This file covers 7 crystals of space group C2. Their band gaps are results of calculations with WC in PySCF 2.15.1, not measured values. The geometries used here were obtained from an earlier relaxation with PBEsol. The column of mean atomic mass is computed from composition, not from the calculations.

| crystal | band gap (eV) | mean atomic mass (u) |
|---|---|---|
| Si2GeO6 | 4.68 | 25.0 |
| Si2GeSnO8 | 3.38 | 31.3 |
| LaScSi2O7 | 4.67 | 32.0 |
| ZrSnSe2S2 | 0.94 | 72.0 |
| Cd2Cu3AgGe2Te8 | 0.00 | 105.6 |
| CdCuAgGeTe4 | 0.00 | 108.4 |
| Cd2CuAg3Ge2Te8 | 0.00 | 111.1 |

- The 3 crystals that contain oxygen have a mean band gap of 4.24 eV, compared with 0.23 eV for the others.
- Across the table, the mean atomic mass mostly falls as the band gap rises, though not in every case.
- One case that departs from this is LaScSi2O7, whose band gap of 4.67 eV exceeds the 3.38 eV of Si2GeSnO8, while its mean atomic mass of 32.0 u is higher than the 31.3 u of Si2GeSnO8.